We consider 6 films that contain iron. Their work function, density of states near the Fermi level and maximum atomic spin moment were calculated at the HSE06 level with the unnamed plane-wave code and are listed in the table. Prior to these calculations, the structures were relaxed with r2SCAN.

| crystal | crystal structure | film | work function (eV) | DOS within 0.2 eV of the Fermi level (states/eV per atom) | max. spin moment of an atom (μB) |
|---|---|---|---|---|---|
| Sr2FeCuSO3(100) | P4/nmm | 3.8 Å | 3.0 | 0.17 | 3.856 |
| Fe3Pt(311) | Cu3Au type | 6.6 Å | 4.2 | 0.29 | 3.404 |
| GaFe3(311) | Cu3Au type | 4.3 Å | 4.5 | 0.27 | 3.183 |
| Al3Fe4(101) | I4/mmm | 8.7 Å | 3.8 | 0.29 | 3.135 |
| Fe2Co3Ge(10-10) | P-3m1 | 6.9 Å | 4.3 | 0.18 | 3.416 |
| FeSn(10-11) | P6/mmm | 5.2 Å | 4.6 | 0.34 | 3.106 |

In general, the density of states near the Fermi level is lower where the maximum atomic spin moment is larger, with some exceptions. Compared with GaFe3(311), Fe3Pt(311) has a larger maximum atomic spin moment (3.404 μB versus 3.183 μB) but a density of states near the Fermi level that is higher (0.29 states/eV per atom versus 0.27 states/eV per atom), contrary to the general tendency. Among these crystals, Sr2FeCuSO3(100) has the largest maximum atomic spin moment, 3.856 μB, and FeSn(10-11) the smallest, 3.106 μB. Fe3Pt(311) and Fe2Co3Ge(10-10) have nearly the same maximum atomic spin moment, 3.404 μB and 3.416 μB, but clearly different densities of states near the Fermi level, 0.29 states/eV per atom and 0.18 states/eV per atom.